**Mean nearest-neighbour distance, density of states near the Fermi level, Fermi velocity and density for a set of elemental crystals**

For 7 elemental crystals, the mean nearest-neighbour distance, density of states near the Fermi level, Fermi velocity and density were calculated with MS-PBEl, using VASP, and the results are collected in the following table.

```
crystal  structure  mean nearest-neighbour distance (Å)  DOS within 0.2 eV of the Fermi level (states/eV per atom)  mean Fermi velocity (×10⁵ m/s)  density (g/cm³)
Pt             fcc                                2.762                                                        1.7                            4.55             21.7
Pt            R-3m                                2.727                                                        1.7                            3.81             21.6
W              bcc                                2.736                                                        0.4                            8.33             19.4
Ru             hcp                                2.639                                                        0.8                            7.08             12.5
Ru             fcc                                2.673                                                        1.0                            6.97             12.4
Ru             bcc                                2.623                                                        1.8                            3.92             12.1
Ag             fcc                                2.896                                                        0.3                           14.34             10.4
```

The density of states near the Fermi level ranges from 0.3 states/eV per atom for Ag to 1.8 states/eV per atom for Ru (bcc). The density of states near the Fermi level and the Fermi velocity move in opposite directions in most cases, though not in every pair of crystals. Ru (bcc) departs from this tendency. Its density of states near the Fermi level is higher than that of Pt (R-3m) (1.8 states/eV per atom against 1.7 states/eV per atom), yet its Fermi velocity is higher (3.92 ×10⁵ m/s against 3.81 ×10⁵ m/s).